Point defects in crystals that contain oxygen, calculated substitution energy and maximum gap near the Fermi level

Calculated values (PBE+D3(BJ), GPAW) of the substitution energy and maximum gap near the Fermi level for 14 point defects in crystals that contain oxygen follow.

| crystal | crystal structure | defect | substitution energy (eV) | max. gap near the Fermi level (eV) |
|---|---|---|---|---|
| Ge2CO2 | I-4m2 | Cl-doped, −0.5% biaxial strain in the (001) plane, cell of 25 atoms | 2.536 | 1.505 |
| MgZnO2 | Pmma | In-doped, cell of 32 atoms | 1.350 | 1.292 |
| CrO3 | Ama2 | Cl-doped, cell of 32 atoms | 0.664 | 1.005 |
| HfSnO4 | P-3m1 | N-doped, cell of 24 atoms | 4.610 | 1.296 |
| CdMoTeO6 | P-42_1m | Cu-doped, cell of 36 atoms | 2.368 | 2.034 |
| PtO2 | CdI2 type | Br-doped, cell of 27 atoms | 2.024 | 0.734 |
| SrH4O3 | Pmc2_1 | Ba-doped, cell of 32 atoms | 0.285 | 4.452 |
| YIO | P4/nmm | Te-doped, cell of 24 atoms | 2.302 | 2.638 |
| NiO2 | P-3m1 | Co-doped, −0.5% biaxial strain in the (0001) plane, cell of 27 atoms | -0.417 | 0.409 |
| VAsO5 | Pmn2_1 | P-doped, cell of 28 atoms | -2.737 | 1.470 |
| Ti2CO2 | I-4m2 | P-doped, cell of 25 atoms | -1.427 | 0.919 |
| BiIO | P4/nmm | Sn-doped, cell of 24 atoms | 0.575 | 0.789 |
| HgO | Pnma | N-doped, cell of 32 atoms | 3.583 | 0.671 |
| ZrSnO4 | P-3m1 | P-doped, cell of 24 atoms | 4.661 | 1.515 |

In this table, substitution energy and maximum gap near the Fermi level show no clear relation. The highest substitution energy in the table belongs to P-doped ZrSnO4 (4.661 eV), the lowest to P-doped VAsO5 (-2.737 eV).